Computed band gaps across crystals that contain indium

The values below are band gaps of 8 crystals that contain indium, computed with r2SCAN+D4 as implemented in the unnamed code. These calculations start from structures relaxed with another method, PBE+D3(BJ). The column for mean atomic mass is derived from the formula alone.

```
crystal       structure  band gap (eV)  mean atomic mass (u)
InBi3Te3Se3         R3m          0.407                136.15
In2Bi2As3Br3         Cm          0.241                111.21
InAuBr4            P3m1          0.000                105.23
In6Se5S              Cm          0.786                 92.99
InAgBr4            P3m1          0.000                 90.38
GaInSe2              Pm          0.909                 85.62
InCuBr4            P3m1          0.000                 83.00
LiInBr4            P3m1          0.234                 73.56
```

Sorting by mean atomic mass gives no clear order in band gap.